**A table of minimum optical phonon frequency, density and maximum zone-centre phonon frequency without LO shift for crystals of two elements**

We used SIESTA 5.4.2 with RPBE to calculate the minimum optical phonon frequency, density and maximum zone-centre phonon frequency without LO shift of 11 crystals of two elements, and the table summarizes what came out. The mean atomic mass needs no calculation, as it follows from the formula alone.

| crystal | structure | min. optical phonon at Γ (cm⁻¹) | density (g/cm³) | mean atomic mass (u) | max. phonon at Γ, no LO shift (cm⁻¹) |
|---|---|---|---|---|---|
| CoGe | P2_13 | 116 | 8.520 | 65.8 | 286 |
| RuO2 | rutile | 181 | 6.767 | 44.4 | 667 |
| SiO2 | I4_1/amd | 331 | 3.696 | 20.0 | 897 |
| Al3Cu | C2/m | 119 | 3.916 | 36.1 | 349 |
| MoC | WC type | 516 | 8.527 | 54.0 | 590 |
| TiO2 | I4_1/amd | 68 | 3.692 | 26.6 | 588 |
| Al2Ni | Immm | 206 | 4.600 | 37.6 | 445 |
| LiHf2 | I4/mmm | 126 | 9.352 | 121.3 | 387 |
| SnO2 | P4_2/nmc | 66 | 6.716 | 50.2 | 657 |
| ZrO2 | P4_2/nmc | 45 | 5.749 | 41.1 | 613 |
| Si3Sn | R3m | 83 | 3.411 | 50.7 | 460 |

On the whole, crystals with a higher mean atomic mass also tend to have a higher density, although the trend is not without exceptions. Si3Sn and Al2Ni run against this tendency. Although the mean atomic mass of Si3Sn is higher, 50.7 u as against 37.6 u, its density (3.411 g/cm³) is lower than that of Al2Ni (4.600 g/cm³). The lower density of Si3Sn compared with Al2Ni comes from its larger volume per atom, 24.699 Å³ against 13.556 Å³. Since density is mean atomic mass over volume per atom, this more than makes up for the heavier atoms of Si3Sn. SnO2 and Si3Sn have nearly the same mean atomic mass (50.2 u and 50.7 u), yet their density differs clearly, 6.716 g/cm³ against 3.411 g/cm³.